### Density and formation energy of crystals that contain hafnium

For 10 crystals that contain hafnium I calculated the density and formation energy with rev-vdW-DF2 in Quantum ESPRESSO 7.5. The results are in the table that follows. The column with the mean atomic mass comes from the formula alone.

```
crystal,structure,density (g/cm³),formation energy (eV/atom),mean atomic mass (u)
Zr2Hf3S10,C2/m,5.149,-1.7326,69
HfS2,P2_1/m,6.790,-1.6813,81
HfBr4,P2/c,5.132,-1.6729,100
ZrHf2Se5S,Cm,6.515,-1.4258,97
HfMo3S8,P-6m2,5.310,-1.0990,60
ZrHfTe2Se2,P2/m,6.770,-1.0977,114
Hf2WTe3S3,Cm,7.858,-0.8885,113
HfWSe4,Cm,8.443,-0.7734,113
HfWTe4,P3m1,8.700,-0.2867,145
HfC,P3m1,11.175,0.3244,95
```

Of all entries, HfC shows the highest density (11.175 g/cm³), while HfBr4 shows the lowest density (5.132 g/cm³). I see a tendency for the formation energy to follow the density: where the density is higher, the formation energy is mostly higher too. I find that HfS2 and HfMo3S8 break the tendency. HfS2 has the higher density (6.790 g/cm³ to 5.310 g/cm³), while its formation energy, -1.6813 eV/atom, is lower than that of HfMo3S8, -1.0990 eV/atom.